Below are calculated values of the degree of spin polarisation near the Fermi level, mean nearest-neighbour distance and density for 12 crystals of three elements. The method throughout was PBEsol, run in GPAW 26.7.0.

| crystal | degree of spin polarisation (%) | mean nearest-neighbour distance (Å) | density (g/cm³) |
|---|---|---|---|
| Fe6RuGe (P4/mmm) | 0 | 2.472 | 9.077 |
| Mn3Ir3Sn2 (P4mm) | 14 | 2.664 | 13.792 |
| HfCo3P2 (P6/mmm) | 18 | 2.331 | 9.617 |
| Mn6GePb (P-6m2) | 29 | 2.497 | 9.864 |
| Fe3Ni3Se4 (Cm) | 45 | 2.363 | 6.971 |
| Fe3ReN (Pm-3m) | 48 | 2.026 | 11.648 |
| CrFeTe2 (P-3m1) | 70 | 2.623 | 8.161 |
| CoNiCu (Imm2) | 73 | 2.455 | 9.316 |
| SrCoO3 (cubic perovskite) | 75 | 2.048 | 5.968 |
| Cs2CuF4 (I4/mmm) | 97 | 2.287 | 5.210 |
| K2IrF6 (P-3m1) | 98 | 2.133 | 4.847 |
| NaMoF6 (Fm-3m) | 100 | 1.933 | 2.662 |

For degree of spin polarisation near the Fermi level, the extremes are NaMoF6 at 100 % and Fe6RuGe at 0 %, the former being the highest and the latter the lowest in the set. Density and degree of spin polarisation near the Fermi level broadly run against each other here: a higher density usually comes with a lower degree of spin polarisation near the Fermi level. Fe3ReN goes against this: its density is higher than that of Fe6RuGe (11.648 g/cm³ against 9.077 g/cm³), yet its degree of spin polarisation near the Fermi level is higher (48 % against 0 %).